**Computed values of minimum direct gap and volume per atom for crystals that contain iodine**

The table below lists the minimum direct gap and volume per atom of 16 crystals that contain iodine, all of which I calculated with r2SCAN+D3(BJ) in VASP 6.6.1.

```json
[
  {"crystal": "SI (Aea2)", "minimum direct gap (eV)": 1.839, "volume per atom (Å³)": 33.06},
  {"crystal": "CuI (P3m1)", "minimum direct gap (eV)": 2.144, "volume per atom (Å³)": 26.09},
  {"crystal": "ZrIN (Pmmn)", "minimum direct gap (eV)": 1.674, "volume per atom (Å³)": 24.29},
  {"crystal": "BiI3 (R-3)", "minimum direct gap (eV)": 2.771, "volume per atom (Å³)": 43.56},
  {"crystal": "SeI (Aea2)", "minimum direct gap (eV)": 1.550, "volume per atom (Å³)": 34.82},
  {"crystal": "CuI (wurtzite)", "minimum direct gap (eV)": 1.795, "volume per atom (Å³)": 26.67},
  {"crystal": "LaI3 (R-3)", "minimum direct gap (eV)": 3.469, "volume per atom (Å³)": 48.15},
  {"crystal": "HgI2 (Cmc2_1)", "minimum direct gap (eV)": 2.413, "volume per atom (Å³)": 40.34},
  {"crystal": "LiI (wurtzite)", "minimum direct gap (eV)": 5.142, "volume per atom (Å³)": 31.98},
  {"crystal": "Mg4I5Br3 (Cm)", "minimum direct gap (eV)": 4.332, "volume per atom (Å³)": 31.67},
  {"crystal": "SI2 (rutile)", "minimum direct gap (eV)": 1.251, "volume per atom (Å³)": 38.03},
  {"crystal": "BiSbS2I2 (Pmn2_1)", "minimum direct gap (eV)": 1.988, "volume per atom (Å³)": 30.58},
  {"crystal": "PbI2 (CdI2 type)", "minimum direct gap (eV)": 2.648, "volume per atom (Å³)": 42.94},
  {"crystal": "Hg2ICl (I4mm)", "minimum direct gap (eV)": 2.796, "volume per atom (Å³)": 32.00},
  {"crystal": "TeI4 (I4_1/amd)", "minimum direct gap (eV)": 1.844, "volume per atom (Å³)": 42.73},
  {"crystal": "CuI (P-3m1)", "minimum direct gap (eV)": 2.143, "volume per atom (Å³)": 26.13}
]
```

I could not find any clear relation between the volume per atom and the minimum direct gap in this table. Although the volume per atom of LiI (31.98 Å³) hardly differs from that of Hg2ICl (32.00 Å³), the minimum direct gap is 5.142 eV in one case and 2.796 eV in the other. Averaged over the 3 crystals that contain sulfur, the minimum direct gap is 1.693 eV. For the remaining crystals the average is 2.671 eV.